### The formation energy and mean nearest-neighbour distance of crystals that contain molybdenum

For 14 crystals that contain molybdenum, the following table gives the formation energy and mean nearest-neighbour distance as calculated with LDA in SIESTA. The mean atomic mass is not a result of the calculations. It follows directly from the formula.

```
crystal,structure,mean atomic mass (u),formation energy (eV/atom),mean nearest-neighbour distance (Å)
MoO3,P4/nmm,35.99,-2.29,1.8076
Nb2V2MoC5,R-3m,44.37,-0.45,2.1314
TiMo3N4,R-3m,48.97,-1.17,2.1088
VMo3N4,P2/m,49.35,-1.25,2.0997
WMoS4,Cm,68.01,-1.15,2.3895
MoSeS,P3m1,68.99,-0.98,2.4482
Ta2Nb2MoC5,R-3m,70.37,-0.56,2.1952
NiMo3,Cu3Au type,86.64,0.09,2.6919
Re2Mo2Se7S,P3m1,95.76,-0.42,2.5086
Mo4Te3Se5,Pm,96.79,-0.50,2.5765
Mo2Te3Se,Imm2,108.95,-0.33,2.6568
NiPtMo,Imm2,116.57,-0.29,2.6000
WMoTe4,Cm,131.70,-0.10,2.7182
ZrHfW2Mo2,Imm2,138.22,-0.14,2.7942
```

The formation energy ranges from -2.29 eV/atom for MoO3 up to 0.09 eV/atom for NiMo3. On the whole, crystals with a larger mean nearest-neighbour distance also have a higher formation energy, though not every pair follows this. MoSeS goes against this: its mean nearest-neighbour distance is larger than that of Nb2V2MoC5 (2.4482 Å against 2.1314 Å), yet its formation energy is lower (-0.98 eV/atom against -0.45 eV/atom).

Not all of these crystals are known to be makeable. Calculations like these cannot show that, and some of the crystals exist only on paper.